Computed values of maximum gap near the Fermi level, change in volume per atom and distance to the site's neighbours, point defects in crystals that contain oxygen

For 10 point defects in crystals that contain oxygen, we calculated the maximum gap near the Fermi level, change in volume per atom and distance to the site's neighbours with PBEsol, using the unnamed code. The results are collected in the following table.

| crystal | crystal structure | defect | max. gap near the Fermi level (eV) | change in volume (%) | mean distance to neighbours (Å) |
|---|---|---|---|---|---|
| Mg2HfSiO6 | R3 | Ga-doped, cell of 40 atoms | 4.7 | −1.0 | 2.02 |
| LaYAl2O6 | R32 | Ge-doped, cell of 40 atoms | 4.4 | 0.6 | 1.89 |
| ZrHfGe2O8 | I-4 | Si-doped, cell of 24 atoms | 4.1 | −1.4 | 1.67 |
| LiNbO3 | R-3 | Hg-doped, cell of 40 atoms | 2.9 | 4.8 | 2.42 |
| CaAl2O4 | P2_1/m | 3.12% P | 2.2 | 3.9 | 2.24 |
| BiVO4 | I4_1/a | Nb-doped, cell of 24 atoms | 2.1 | 1.7 | 1.86 |
| TaGaO4 | P2/c | Se-doped, cell of 24 atoms | 1.8 | 6.1 | 2.40 |
| Gd2SeO2 | P-3m1 | 8.33% F | 1.4 | 0.8 | 2.41 |
| GaCuO2 | Pna2_1 | 12.5% Al | 0.2 | −0.8 | 1.78 |
| ZnO | R3m | 6.67% In | 0.2 | 2.8 | 2.09 |

Crystals with a larger distance to the site's neighbours mostly have a larger change in volume per atom as well. This does not hold for Ga-doped Mg2HfSiO6 and Nb-doped BiVO4. The distance to the site's neighbours of Ga-doped Mg2HfSiO6 is larger (2.02 Å against 1.86 Å), but its change in volume per atom of −1.0 % is smaller than the 1.7 % of Nb-doped BiVO4. A further case that runs against the tendency: Gd2SeO2 with 8.33% F has a larger distance to the site's neighbours than CaAl2O4 with 3.12% P (2.41 Å and 2.24 Å), and still its change in volume per atom is smaller, at 0.8 % compared with 3.9 % for CaAl2O4 with 3.12% P. Although Se-doped TaGaO4 and Gd2SeO2 with 8.33% F are close in distance to the site's neighbours, at 2.40 Å and 2.41 Å, their change in volume per atom is quite different (6.1 % and 0.8 %).